Table of heat capacity at 300 K and Poisson's ratio for crystals that contain barium

For 7 crystals that contain barium, the heat capacity at 300 K and Poisson's ratio below were calculated with PET-OMAD-S using UPET 0.3.1. The formula, not the calculation, gives the mean atomic mass.

| crystal | isobaric heat capacity at 300 K (J/(K·mol of atoms)) | Poisson's ratio | mean atomic mass (u) |
|---|---|---|---|
| BaSr2Al3Ge3H3 (R3) | 19 | 0.2059 | 51.20 |
| BaH2 (fluorite) | 16 | 0.2422 | 46.45 |
| BaCu2Se2 (I4/mmm) | 26 | 0.3243 | 84.47 |
| BaZrO3 (I4/mcm) | 21 | 0.2867 | 55.31 |
| Ba3SrF8 (Pm-3m) | 24 | 0.3196 | 54.30 |
| BaSrMo2O8 (I-4) | 20 | 0.3102 | 45.40 |
| BaSrNbAlO6 (F-43m) | 20 | 0.2479 | 44.08 |

Crystals with a higher Poisson's ratio mostly have a higher heat capacity at 300 K. BaH2 and BaSr2Al3Ge3H3 run against the tendency. BaH2 has the higher Poisson's ratio, 0.2422 against 0.2059, yet the lower heat capacity at 300 K, 16 J/(K·mol of atoms) against 19 J/(K·mol of atoms). BaCu2Se2 has the highest heat capacity at 300 K in the table (26 J/(K·mol of atoms)), BaH2 the lowest heat capacity at 300 K (16 J/(K·mol of atoms)). Not all of these crystals need be makeable. Calculations of this kind do not decide that, and some exist only on paper.